The table below lists the mean nearest-neighbour distance, density of states near the Fermi level and work function of 13 films with (110) faces that contain nitrogen, calculated with r2SCAN in VASP 6.6.1.

```
crystal	crystal structure	film	mean nearest-neighbour distance (Å)	DOS within 0.2 eV of the Fermi level (states/eV per atom)	work function (eV)
ZrHf2CN2(110)	I4mm	9.1 Å	2.19	0.189	2.4
SrCaN(110)	P2/m	9.5 Å	2.41	0.415	2.2
ZrTiN2(110)	P4/mmm	4.4 Å	2.12	0.535	2.5
HfTiN2(110)	P4/mmm	4.4 Å	2.12	0.516	2.6
Ga3In2N5(110)	–	8 Å, In at the surface	2.08	0.114	3.9
MgTaN2(110)	P4/mmm	4.4 Å	2.10	0.262	2.3
TiMoN(110)	I4_1md	4.4 Å	1.96	0.885	3.6
ZrTi2CN2(110)	I4mm	6.6 Å	2.10	0.285	2.9
ZrTiCN(110)	P4/mmm	11.2 Å	2.16	0.354	3.0
ZrTiNbN3(110)	I4mm	8.8 Å	2.12	0.376	2.6
HfTiCN(110)	P4/mmm	8.8 Å	2.13	0.217	3.0
Nb2Cr2CN(110)	P4mm	8.6 Å	2.04	0.552	4.1
Zr2AsN(110)	P4/mmm	10.1 Å	2.30	0.433	3.7
```

In terms of density of states near the Fermi level, TiMoN(110) comes out on top with 0.885 states/eV per atom, and Ga3In2N5(110) at the bottom with 0.114 states/eV per atom. No clear relation between mean nearest-neighbour distance and density of states near the Fermi level is seen in this table. Although the mean nearest-neighbour distance is nearly equal for ZrTiN2(110) (2.12 Å) and HfTiCN(110) (2.13 Å), their density of states near the Fermi level differs clearly: 0.535 states/eV per atom against 0.217 states/eV per atom.